Computed formation energy, mean nearest-neighbour distance and lattice parameter b, crystals of space group Pm that contain sulfur

We calculate the formation energy, mean nearest-neighbour distance and lattice parameter b of 17 crystals of space group Pm that contain sulfur with PBE+D3(BJ), using VASP 6.6.1, and collect the results in the table below.

| crystal | formation energy (eV/atom) | mean nearest-neighbour distance (Å) | b (Å) |
|---|---|---|---|
| Bi4Sb4Te3Se3S6 | -0.28 | 2.80 | 4.07 |
| Bi2Sb2TeSe2S3 | -0.30 | 2.80 | 4.05 |
| Al3GaIn4Se5S3 | -0.61 | 2.46 | 3.81 |
| Pt4TeSe6S | -0.38 | 2.51 | 3.79 |
| HfPtSe3S | -0.84 | 2.50 | 3.68 |
| NbSnSe3S | -0.59 | 2.57 | 3.61 |
| W2Sn2Se7S | -0.35 | 2.54 | 3.50 |
| Ta2Pt2Se3S5 | -0.61 | 2.45 | 3.46 |
| Nb2W2Te3S5 | -0.73 | 2.51 | 3.29 |
| W4Se7S | -0.60 | 2.50 | 3.26 |
| W2Mo2Se7S | -0.66 | 2.50 | 3.26 |
| NbWSeS3 | -0.96 | 2.44 | 3.26 |
| NbMo3Se2S6 | -0.95 | 2.43 | 3.22 |
| WMoSe2S2 | -0.79 | 2.44 | 3.22 |
| TiMoS4 | -1.07 | 2.40 | 3.20 |
| ReMo3S8 | -0.85 | 2.39 | 3.14 |
| Re4Se3S5 | -0.36 | 2.42 | 3.05 |

Crystals with a larger lattice parameter b mostly have a larger mean nearest-neighbour distance as well. The tendency does not hold for Al3GaIn4Se5S3 and Nb2W2Te3S5. With 3.81 Å against 3.29 Å, Al3GaIn4Se5S3 has the larger lattice parameter b, yet its mean nearest-neighbour distance (2.46 Å) is smaller than that of Nb2W2Te3S5 (2.51 Å).